### Computed outward shift of the neighbours, maximum shift of a host atom and defect formation energy of point defects in crystals that contain silicon

This page collects 13 point defects in crystals that contain silicon together with their outward shift of the neighbours, maximum shift of a host atom and defect formation energy, which we calculated with SevenNet-0+D3(BJ) using SevenNet.

| crystal | crystal structure | defect | mean outward shift of neighbours (Å) | max. shift of a host atom (Å) | defect formation energy (eV) |
|---|---|---|---|---|---|
| Si2PbC3 | P6_3mc | Pb vacancy, cell of 35 atoms | -0.565 | 1.036 | -2.85 |
| SiGe | Cm | Ge vacancy (site 3 of 4), −2% biaxial strain in the (11-20) plane, cell of 31 atoms | -0.331 | 0.386 | 1.06 |
| SiP2 | Pbam | Si vacancy (site 1 of 2), cell of 47 atoms | -0.312 | 1.259 | 1.16 |
| SiSn7 | P-43m | Si vacancy, cell of 31 atoms | -0.300 | 0.300 | 0.48 |
| Si3SnO8 | C2 | Si vacancy (site 1 of 2), cell of 23 atoms | -0.277 | 0.538 | 15.59 |
| Si4SeN4O | Cm | N vacancy (site 2 of 2), cell of 29 atoms | -0.183 | 0.233 | 4.13 |
| Si3Ge3N8 | P3 | N vacancy (site 6 of 8), cell of 27 atoms | -0.129 | 0.130 | 5.46 |
| Si2GeN4 | P2_1/m | Si-on-Ge antisite, cell of 28 atoms | -0.080 | 0.084 | -2.42 |
| SiO2 | P3_221 | Si vacancy, cell of 26 atoms | -0.043 | 0.320 | 7.40 |
| CrSiTe3 | – | Si-on-Cr antisite, sheet, cell of 30 atoms | 0.005 | 0.015 | 0.83 |
| Si3GeO8 | Cmmm | Ge-on-Si antisite (site 1 of 2), cell of 48 atoms | 0.071 | 0.082 | 3.26 |
| ZrSiC2 | P3m1 | Zr vacancy (site 2 of 3), cell of 35 atoms | 0.077 | 0.190 | 7.64 |
| SiC | P6_3mc | Si vacancy (site 1 of 3), cell of 47 atoms | 0.105 | 0.122 | 8.36 |

Crystals with a larger outward shift of the neighbours mostly have a smaller maximum shift of a host atom, although the trend is not strict. The Zr vacancy in ZrSiC2 and the Si-on-Ge antisite in Si2GeN4 break the pattern: the Zr vacancy in ZrSiC2 has the larger outward shift of the neighbours of the two (0.077 Å versus -0.080 Å), and still its maximum shift of a host atom (0.190 Å) is larger than that of the Si-on-Ge antisite in Si2GeN4 (0.084 Å). The largest maximum shift of a host atom in the table belongs to the Si vacancy in SiP2 (1.259 Å), and the smallest to the Si-on-Cr antisite in CrSiTe3 (0.015 Å).

These energies describe neutral defects, where atoms are exchanged with the pure elements.